**Single layers: ionisation energy, electron affinity and minimum direct gap**

The following table gathers 11 single layers, together with their ionisation energy, electron affinity and minimum direct gap as calculated at the HSE06 level in VASP. The structures entering these calculations come from an earlier relaxation with r2SCAN.

```
crystal     ionisation energy (eV)  electron affinity (eV)  minimum direct gap (eV)
BSb                           4.75                    4.15                     0.60
B2SbN                         5.01                    4.11                     0.90
In2PbTe4                      5.54                    5.20                     1.04
BP                            5.40                    4.03                     1.37
ZrHfSn2Se8                    6.40                    5.09                     1.74
ZrSe2                         6.19                    4.90                     1.94
PtSe2                         6.15                    4.22                     2.25
GaTeCl                        7.17                    3.91                     3.40
PtO2                          8.35                    4.96                     3.88
MgI2                          7.13                    2.50                     5.05
BN                            6.61                    1.00                     6.12
```

On the whole, the minimum direct gap rises along with the ionisation energy: where the ionisation energy is higher, the minimum direct gap is usually larger too. You can see an exception in ZrHfSn2Se8 and PtSe2: ZrHfSn2Se8 has the higher ionisation energy of the two, 6.40 eV compared with 6.15 eV, and still its minimum direct gap (1.74 eV) is smaller than that of PtSe2 (2.25 eV). You will find one more exception when you look at GaTeCl and BN: the ionisation energy of GaTeCl is higher, 7.17 eV against 6.61 eV, while its minimum direct gap is still smaller, 3.40 eV compared with 6.12 eV. A mean ionisation energy of 5.44 eV is found for the 4 crystals that contain boron, against 6.70 eV for all the others. Of all the crystals here, PtO2 has the highest ionisation energy (8.35 eV), while BSb has the lowest (4.75 eV).